## Table of Poisson's ratio, maximum zone-centre phonon frequency without LO shift and c-axis lattice thermal conductivity at 300 K for crystals of space group R3m that contain sulfur

The table lists the Poisson's ratio, maximum zone-centre phonon frequency without LO shift and c-axis lattice thermal conductivity at 300 K of 6 crystals of space group R3m that contain sulfur, calculated with PBEsol in VASP.

```
crystal    Poisson's ratio  max. phonon at Γ, no LO shift (cm⁻¹)  c-axis lattice thermal conductivity at 300 K (W/(m K))
Cd2TeS               0.360                                 258.4                                                    4.11
Zn2TeS               0.302                                 298.0                                                    8.88
Zn3CdSeS3            0.330                                 307.2                                                   12.44
MgZnSeS              0.335                                 345.7                                                   11.97
ZnBeS2               0.278                                 574.1                                                   23.45
Zn2BeS3              0.295                                 584.6                                                   19.88
```

Sorted by maximum zone-centre phonon frequency without LO shift, the crystals fall roughly into the same order by c-axis lattice thermal conductivity at 300 K. A higher maximum zone-centre phonon frequency without LO shift usually comes with a higher c-axis lattice thermal conductivity at 300 K. MgZnSeS and Zn3CdSeS3 run against this tendency. Although the maximum zone-centre phonon frequency without LO shift of MgZnSeS is higher, 345.7 cm⁻¹ as against 307.2 cm⁻¹, its c-axis lattice thermal conductivity at 300 K (11.97 W/(m K)) is lower than that of Zn3CdSeS3 (12.44 W/(m K)). ZnBeS2 has the highest c-axis lattice thermal conductivity at 300 K in the table (23.45 W/(m K)). The lowest c-axis lattice thermal conductivity at 300 K is found for Cd2TeS (4.11 W/(m K)).